**Calculated lattice parameter a and density of crystals with the rock-salt structure**

Using MACE, I obtained the lattice parameter a and density of 18 crystals with the rock-salt structure at the MACE-MPA-0 level. These calculated values are listed in the table.

| crystal | a (Å) | density (g/cm³) |
|---|---|---|
| SrS | 6.06 | 3.6 |
| SiC | 4.09 | 3.9 |
| MnO | 4.54 | 5.0 |
| ZrB | 4.92 | 5.7 |
| ZrS | 5.24 | 5.7 |
| YSe | 5.78 | 5.8 |
| TiGe | 5.14 | 5.9 |
| InAs | 5.72 | 6.7 |
| CdTe | 6.14 | 6.9 |
| TbAs | 5.86 | 7.7 |
| CoH | 3.69 | 7.9 |
| DyAs | 5.83 | 8.0 |
| CeN | 5.05 | 8.0 |
| HoAs | 5.80 | 8.2 |
| ThS | 5.72 | 9.4 |
| NiBi | 5.47 | 10.9 |
| HfN | 4.53 | 13.7 |
| WC | 4.34 | 15.9 |

The calculated density is lowest for SrS, with 3.6 g/cm³, and highest for WC, with 15.9 g/cm³. Across this set, the lattice parameter a does not follow the density in any clear way. The crystals CoH and CeN have nearly the same density, 7.9 g/cm³ and 8.0 g/cm³, yet their lattice parameters a differ clearly, 3.69 Å against 5.05 Å.